This table lists the density and volume per atom of 13 elemental crystals, calculated with RPBE in JDFTx.

| crystal | structure | density (g/cm³) | volume per atom (Å³) |
|---|---|---|---|
| Bi | R-3m | 9.0 | 38.4 |
| Be | hcp | 1.8 | 8.3 |
| Mg | P6_3/mmc | 1.7 | 23.7 |
| Al | Pm-3m | 2.2 | 20.7 |
| Cu | fcc | 8.4 | 12.6 |
| Ge | I4_1/amd | 6.1 | 19.8 |
| Sb | R-3m | 6.2 | 32.8 |
| Pd | fcc | 11.3 | 15.7 |
| Pb | fcc | 10.4 | 33.0 |
| Rh | fcc | 11.8 | 14.4 |
| As | R-3m | 5.5 | 22.8 |
| Sr | fcc | 2.5 | 59.2 |
| Ag | fcc | 9.4 | 19.1 |

- Within the present data, the density gives little indication of the volume per atom.
- Throughout this data set, density is related to two other quantities: it is the mean atomic mass (in u) over the volume per atom (in Å³), times 1.6605 for a result in g/cm³.
- Within the table, the density is highest for Rh, at 11.8 g/cm³, and lowest for Mg, at 1.7 g/cm³.